## Crystals of space group I-4 that contain sulfur: lattice parameter a and minimum direct gap

Calculations with HSE06 in the unnamed code provided the lattice parameter a and minimum direct gap of the 17 crystals of space group I-4 that contain sulfur in the table.

| crystal | a (Å) | minimum direct gap (eV) |
|---|---|---|
| GaInAu2S4 | 5.7278 | 0.68 |
| Cu2ZnSnS4 | 5.4537 | 1.43 |
| GaInCu2S4 | 5.4562 | 1.71 |
| GaInAg2S4 | 5.8391 | 1.85 |
| LiIn2AgS4 | 5.8193 | 2.41 |
| InCu2BS4 | 5.2648 | 2.50 |
| AlGaCu2S4 | 5.3540 | 2.60 |
| NaCdAgSiS4 | 5.5256 | 2.93 |
| AlGaS5 | 6.9605 | 2.98 |
| AlCu2BS4 | 5.1671 | 3.02 |
| LiCdAgSiS4 | 5.5135 | 3.12 |
| K2GaInS4 | 7.0258 | 3.32 |
| GeSnS4 | 5.8927 | 3.33 |
| LiAgB2S4 | 5.4146 | 3.46 |
| Li2GaInS4 | 5.6380 | 3.69 |
| LiAl2AgS4 | 5.6586 | 4.13 |
| Li2InBS4 | 5.5134 | 4.14 |

K2GaInS4 has the largest lattice parameter a of all entries, 7.0258 Å, while AlCu2BS4 has the smallest lattice parameter a, 5.1671 Å. The lattice parameter a and the minimum direct gap show no systematic relation here. The lattice parameter a in the series GaInCu2S4 5.4562 Å, GaInAg2S4 5.8391 Å, GaInAu2S4 5.7278 Å, where only one element changes down its group, shows no monotonic trend. With lattice parameter a values of 5.4537 Å and 5.5135 Å, Cu2ZnSnS4 and LiCdAgSiS4 are nearly identical in this respect, yet their minimum direct gap values, 1.43 eV and 3.12 eV, differ clearly. For the 5 crystals that contain copper, the mean lattice parameter a is 5.3392 Å. For the remaining crystals it is 5.8774 Å.